### Calculated density of states near the Fermi level and work function for films with (001) faces

The table lists the density of states near the Fermi level and work function of 8 films with (001) faces, calculated with PBEsol in VASP 6.6.1. All calculations use structures previously relaxed with PBE.

```
crystal        crystal structure                     film  DOS within 0.2 eV of the Fermi level (states/eV per atom)  work function (eV)
HfC(001)               rock salt                    7.0 Å                                                      0.172                3.94
NiB(001)                    Cmcm                   10.4 Å                                                      0.320                5.27
VO2(001)                  rutile                    4.3 Å                                                      0.394                4.99
Ta2MoC3(001)                   –  13 Å, Mo at the surface                                                      0.430                4.32
AuSn4(001)                  Ccce                   13.1 Å                                                      0.524                4.30
LaSe(001)              rock salt                   18.3 Å                                                      0.637                2.55
MnNi2Ge2(001)               Cmcm                    5.0 Å                                                      1.008                5.00
Ti(001)                        –  12 Å, Ti at the surface                                                      2.135                4.11
```

At 2.135 states/eV per atom, the density of states near the Fermi level of Ti(001) is the highest in the set, and at 0.172 states/eV per atom, that of HfC(001) is the lowest. Sorting by the density of states near the Fermi level leaves the work function without a clear pattern.